Computed defect formation energy, maximum shift of a host atom and outward shift of the neighbours of point defects in crystals that contain silicon

For each of 18 point defects in crystals that contain silicon, the table gives the defect formation energy, maximum shift of a host atom and outward shift of the neighbours as calculated with PET-OMat-S in UPET 0.3.1.

| crystal | crystal structure | defect | defect formation energy (eV) | max. shift of a host atom (Å) | mean outward shift of neighbours (Å) |
|---|---|---|---|---|---|
| Si2GeC | Cm | Ge vacancy (site 2 of 3), cell of 23 atoms | 0.476 | 0.5 | -0.21 |
| Si6SnC | P-42m | C vacancy, cell of 31 atoms | 0.293 | 0.4 | 0.00 |
| BaSi2 | CdI2 type | Si-on-Ba antisite, cell of 27 atoms | 1.904 | 0.2 | 0.04 |
| TiReSi | P-62m | Ti vacancy, cell of 26 atoms | 3.926 | 0.2 | -0.05 |
| Si11Sn | P-4m2 | Sn-on-Si antisite (site 1 of 6), cell of 24 atoms | 0.634 | 0.2 | 0.17 |
| ZrTa2Si6 | C222 | Ta vacancy, cell of 35 atoms | 4.000 | 0.2 | -0.06 |
| CoNiSi4 | C2/m | Ni vacancy, cell of 35 atoms | 2.462 | 0.2 | -0.11 |
| Ta2W2Si7Ge | Imm2 | Si vacancy (site 3 of 7), cell of 23 atoms | 2.222 | 0.1 | -0.01 |
| OsSi | P2_13 | Si vacancy, cell of 31 atoms | 2.425 | 0.1 | 0.02 |
| W3MoSi7Ge | Pm | Si vacancy (site 2 of 7), cell of 23 atoms | 2.190 | 0.1 | -0.01 |
| VWMoSi6 | Fmm2 | Si vacancy (next to 1 Mo, 5 Si, 3 V and 1 W), cell of 26 atoms | 2.707 | 0.1 | 0.01 |
| SiGe2 | Pmn2_1 | Si-on-Ge antisite (next to 4 Ge), cell of 24 atoms | -0.014 | 0.0 | -0.04 |
| SiGe7 | P3m1 | Si-on-Ge antisite (site 3 of 7), cell of 72 atoms | 0.041 | 0.0 | -0.04 |
| TiNbSi4 | F222 | Ti-on-Nb antisite, cell of 36 atoms | 0.020 | 0.0 | -0.02 |
| Si9Ge2C | P3m1 | Si-on-Ge antisite (site 2 of 2), cell of 48 atoms | -0.140 | 0.0 | -0.03 |
| Si7Ge | C2/m | Ge-on-Si antisite (site 1 of 7), cell of 32 atoms | 0.061 | 0.0 | 0.03 |
| Mn3Si | Fm-3m | Si-on-Mn antisite (next to 8 Mn), cell of 32 atoms | 1.204 | 0.0 | -0.01 |
| CrSi2 | I4/mmm | Cr vacancy, cell of 26 atoms | 3.341 | 0.0 | -0.01 |

In this set, the Sn-on-Si antisite in Si11Sn has the largest outward shift of the neighbours and the Ge vacancy in Si2GeC the smallest outward shift of the neighbours, with values of 0.17 Å and -0.21 Å. There is no clear trend linking the maximum shift of a host atom to the outward shift of the neighbours in these results.